The following table summarises calculated band gaps for 11 crystals that contain oxygen, obtained with PBE in ABINIT 10.8.3. Before these calculations, the structures were relaxed with a different method, PBEsol. Of the quantities in the table, the mean atomic mass is the one that follows from the formula rather than from a calculation.

<table>
<tr><th>crystal</th><th>mean atomic mass (u)</th><th>band gap (eV)</th></tr>
<tr><td>SiCO4 (F-43m)</td><td>17.3</td><td>5.9</td></tr>
<tr><td>Na2TaNbO6 (P4/mmm)</td><td>41.6</td><td>1.7</td></tr>
<tr><td>Na2HfMoO6 (R3)</td><td>41.6</td><td>1.9</td></tr>
<tr><td>Zr2TiTaO8 (C2/m)</td><td>44.9</td><td>0.0</td></tr>
<tr><td>HfTi2TaO8 (Cmmm)</td><td>48.6</td><td>0.0</td></tr>
<tr><td>HfZnO3 (R-3c)</td><td>58.4</td><td>3.6</td></tr>
<tr><td>HfSnO4 (Cmmm)</td><td>60.2</td><td>2.4</td></tr>
<tr><td>Pb3P2O8 (R-3m)</td><td>62.4</td><td>3.4</td></tr>
<tr><td>ZrTiPb2O6 (I4mm)</td><td>64.9</td><td>2.2</td></tr>
<tr><td>TaAgO3 (R-3c)</td><td>67.4</td><td>1.9</td></tr>
<tr><td>Ir3WO8 (R-3)</td><td>74.0</td><td>0.0</td></tr>
</table>

The 4 crystals that contain tantalum have a mean band gap of 0.9 eV, while the mean for the remaining crystals is 2.8 eV. Here the band gap varies without any evident dependence on the mean atomic mass.

Band gaps obtained with PBE generally fall below the measured values.